# Crystals that contain barium compared by maximum zone-centre phonon frequency without LO shift, mean nearest-neighbour distance and Young's modulus

This table collects 9 crystals that contain barium together with their maximum zone-centre phonon frequency without LO shift, mean nearest-neighbour distance and Young's modulus. The values come from calculations with MACE-MPA-0, run in MACE.

| crystal | structure | max. phonon at Γ, no LO shift (cm⁻¹) | mean nearest-neighbour distance (Å) | Young's modulus (GPa) |
|---|---|---|---|---|
| BaLi4Se2I2 | P4/mmm | 374.0 | 2.78 | 27 |
| BaCa2Bi2 | Cmc2_1 | 185.9 | 3.28 | 40 |
| BaCd3S4 | Pm-3m | 306.9 | 2.91 | 60 |
| BaWP2O8 | C2/m | 1101.6 | 1.69 | 68 |
| BaHfAg2O4 | C2/m | 603.8 | 2.15 | 73 |
| BaSrOsO4 | I4mm | 659.8 | 2.18 | 103 |
| Ba2LaInCu2O7 | Pmm2 | 502.8 | 2.17 | 114 |
| Ba2TaRuO6 | P4/mmm | 614.8 | 2.18 | 186 |
| Ba3ZrNbSnO9 | Amm2 | 610.0 | 2.25 | 195 |

As a general tendency, the maximum zone-centre phonon frequency without LO shift is lower where the mean nearest-neighbour distance is larger. BaSrOsO4 and BaHfAg2O4 go against this. With 2.18 Å, BaSrOsO4 has the larger mean nearest-neighbour distance (for BaHfAg2O4 it is 2.15 Å), but the maximum zone-centre phonon frequency without LO shift of BaSrOsO4, 659.8 cm⁻¹, is higher than that of BaHfAg2O4, 603.8 cm⁻¹. Ba3ZrNbSnO9 and Ba2LaInCu2O7 are another exception: Ba3ZrNbSnO9 has the larger mean nearest-neighbour distance (2.25 Å against 2.17 Å), yet its maximum zone-centre phonon frequency without LO shift is higher than that of Ba2LaInCu2O7 (610.0 cm⁻¹ against 502.8 cm⁻¹). The mean nearest-neighbour distance runs from 1.69 Å for BaWP2O8 up to 3.28 Å for BaCa2Bi2.